GPAW 26.7.0 calculations at the PBE level supplied the formation energy and band gap of the 8 crystals of space group P4/nmm that contain hydrogen collected here. Mean atomic masses are fixed by the formula alone and are not outputs of the calculations.

| crystal | formation energy (eV/atom) | band gap (eV) | mean atomic mass (u) |
|---|---|---|---|
| YHO | -2.290 | 2.08 | 35.30 |
| LaYH2O2 | -2.221 | 2.45 | 43.64 |
| LaHO | -2.194 | 2.42 | 51.97 |
| BaHCl | -1.611 | 3.49 | 57.93 |
| SrAgHSe | -0.781 | 1.13 | 68.87 |
| LiScCoH5 | -0.399 | 0.21 | 14.48 |
| NaAgPdH4 | -0.024 | 0.62 | 34.47 |
| LiTiPbH6 | 0.147 | 0.00 | 29.78 |

In most rows, formation energy and band gap pull in opposite directions: a higher formation energy usually comes with a smaller band gap. The rule does not hold for every pair. BaHCl has a higher formation energy than YHO (-1.611 eV/atom against -2.290 eV/atom), yet a larger band gap (3.49 eV against 2.08 eV).